**Basal-plane Drude plasma energy and elastic constant C33 for a set of crystals that contain gallium**

The basal-plane Drude plasma energy and elastic constant C33 listed here for 6 crystals that contain gallium are calculated values (PBEsol, the unnamed code).

```
crystal            basal-plane Drude plasma energy (eV)  C33 (GPa)
Sc2GaC2 (I4/mmm)                                   4.34        347
Ta3GaRu2 (P4/mmm)                                  4.76        272
NbGaRhRu (P4mm)                                    4.97        284
Ti2GaCu (I4/mmm)                                   5.27        184
GaNiCu (P3m1)                                      5.54        282
Zn3Ga2 (R-3m)                                      9.85         70
```

The elastic constant C33 ranges from 70 GPa for Zn3Ga2 to 347 GPa for Sc2GaC2. In this table, a higher basal-plane Drude plasma energy usually comes with a lower elastic constant C33. Not every pair fits. Although the basal-plane Drude plasma energy of NbGaRhRu is higher than that of Ta3GaRu2 (4.97 eV, 4.76 eV), its elastic constant C33, 284 GPa, is higher than the 272 GPa of Ta3GaRu2.